### Overview of the mean nearest-neighbour distance and band gap of single layers

I computed the mean nearest-neighbour distance and band gap of 10 single layers at the MS2 level with VASP, and the table below summarizes the values.

```
crystal,mean nearest-neighbour distance (Å),band gap (eV)
WSe2,2.525,1.68
GaInS2,2.430,2.45
GaN,1.832,2.54
C,1.417,0.00
GaInSe2,2.556,1.96
GaInTe2,2.673,1.62
WTe2,2.702,1.22
Sb,2.818,0.00
Si,2.235,0.00
ZrHfP2Cl2,2.560,2.33
```

Within this set, the mean nearest-neighbour distance and the band gap vary without any evident connection. The smallest mean nearest-neighbour distance in this set is that of C (1.417 Å), and the largest is that of Sb (2.818 Å).